Computed band gap and maximum atomic spin moment, films that contain oxygen

Calculated values of band gap and maximum atomic spin moment follow for 6 films that contain oxygen. Method: r2SCAN. Program: the unnamed code. The structures used here were relaxed in advance at the LDA level.

| crystal | crystal structure | film | band gap (eV) | max. spin moment of an atom (μB) |
|---|---|---|---|---|
| TiVO4(010) | Cmmm | 6.4 Å | 0.35 | 0.779 |
| Cd3NiO4(10-10) | – | 12 Å, Ni at the surface | 0.27 | 1.459 |
| MnO2(100) | – | 9 Å, O at the surface | 0.39 | 2.463 |
| Mn2SO3(100) | – | 9 Å, S at the surface | 0.00 | 2.554 |
| MnMoO4(001) | P2/c | 7.1 Å | 0.00 | 3.155 |
| NaFeO2(11-20) | R-3m | 7.1 Å | 0.00 | 3.667 |

Broadly, as the band gap rises here, the maximum atomic spin moment falls. One exception: MnO2(100) has a larger band gap than TiVO4(010), 0.39 eV against 0.35 eV, but a larger maximum atomic spin moment, 2.463 μB against 0.779 μB.